Comparing crystals that contain germanium by Young's modulus and density

Here we look at 9 crystals that contain germanium. For each one, the table gives the Young's modulus and density as calculated with PET-OMat-S using UPET 0.3.1.

| crystal | Young's modulus (GPa) | density (g/cm³) |
|---|---|---|
| WSiGe (Pmmn) | 329.1 | 10.827 |
| Pd4Ir4Si7Ge (Pm) | 192.5 | 10.124 |
| Y2Au2GeSn (P3m1) | 106.3 | 9.359 |
| CoPdSiGe (Pmn2_1) | 163.8 | 7.811 |
| HfSiGe2O8 (Cmm2) | 311.9 | 6.602 |
| Ge7Sn5 (R3) | 74.2 | 5.265 |
| SiGeSnN4 (P2_1/m) | 184.6 | 4.904 |
| Si4GeSn5 (Imm2) | 82.5 | 4.580 |
| Sr2Ca2GeSn (Pmn2_1) | 46.9 | 3.724 |

As a general pattern, the Young's modulus tends to be higher where the density is higher. Some crystals may not follow it. Looking closely, Y2Au2GeSn and HfSiGe2O8 do not fit the pattern. The density is 9.359 g/cm³ for Y2Au2GeSn and 6.602 g/cm³ for HfSiGe2O8, while the Young's modulus is 106.3 GPa for Y2Au2GeSn and 311.9 GPa for HfSiGe2O8, so the Young's modulus of Y2Au2GeSn is lower.

On average, the density is 5.566 g/cm³ for the 5 crystals that contain tin and 8.841 g/cm³ for the remaining ones. A quick scan shows that the density ranges from 3.724 g/cm³ for Sr2Ca2GeSn up to 10.827 g/cm³ for WSiGe.